## Volume per atom and Young's modulus across crystals of two elements

Below are volume per atom and Young's modulus of 17 crystals of two elements, calculated with PET-MAD-S 1.6 using UPET.

\begin{tabular}{lrr}
\hline
crystal & volume per atom (Å³) & Young's modulus (GPa) \\
\hline
W6Mo (C2/m) & 15.906 & 308.3 \\
YB6 (Pm-3m) & 9.621 & 239.4 \\
CaB6 (Pm-3m) & 10.052 & 223.9 \\
NbMo3 (P4/mmm) & 16.217 & 200.5 \\
HfAl2 (P6/mmm) & 17.435 & 176.7 \\
Si7Ge3 (R3m) & 20.877 & 126.3 \\
Si2Ge (Cm) & 20.968 & 125.9 \\
NbCu (Cmcm) & 14.825 & 118.8 \\
RuSb4 (P2\_1/c) & 25.262 & 117.2 \\
LiAl (Fd-3m) & 15.894 & 89.6 \\
SiSn (R-3m) & 27.261 & 80.5 \\
Mg2B (rutile) & 17.871 & 80.0 \\
Al11Ga (Amm2) & 16.049 & 73.4 \\
Th2Al (I4/mcm) & 28.267 & 64.1 \\
ThSc (P4/mmm) & 28.646 & 61.9 \\
CuI (zinc blende) & 27.152 & 42.6 \\
TlI (CsCl type) & 38.569 & 22.6 \\
\hline
\end{tabular}

TlI has the largest volume per atom (38.569 Å³), YB6 the smallest (9.621 Å³). A higher Young's modulus usually goes with a smaller volume per atom. Si2Ge breaks the pattern relative to Al11Ga, with a higher Young's modulus (125.9 GPa vs 73.4 GPa) but a larger volume per atom (20.968 Å³ vs 16.049 Å³). Split the table: the 3 crystals that contain boron average 12.515 Å³ in volume per atom, the others 22.381 Å³.